**Density, mean nearest-neighbour distance and formation energy of crystals of space group Amm2**

The table lists the density, mean nearest-neighbour distance and formation energy of 9 crystals of space group Amm2, calculated with PBE+D3(BJ) in VASP 6.6.1.

```
crystal      density (g/cm³)  mean nearest-neighbour distance (Å)  formation energy (eV/atom)
ScB7N8                  2.52                               1.4791                     -0.9660
MgCuO2                  4.90                               2.0153                     -1.4983
AlBSb2                  5.39                               2.3919                      0.6700
Al3Ga3As2N4             4.64                               2.0220                     -0.2748
In2W2SiP                9.84                               2.5735                      0.0547
Na4Au2SeC               6.06                               2.4723                     -0.1297
Al2GaBN4                2.99                               1.6756                     -0.4970
Zn5CdO6                 5.16                               1.9017                     -1.0878
Al3B3As4P2              3.30                               2.0685                      0.4063
```

Across the table, the formation energy spans from -1.4983 eV/atom for MgCuO2 up to 0.6700 eV/atom for AlBSb2. In most cases, the crystals with the larger mean nearest-neighbour distance also have the higher formation energy. The tendency does not hold for MgCuO2 and ScB7N8. Although MgCuO2 has a larger mean nearest-neighbour distance, 2.0153 Å compared with 1.4791 Å, its formation energy of -1.4983 eV/atom is lower than the -0.9660 eV/atom of ScB7N8.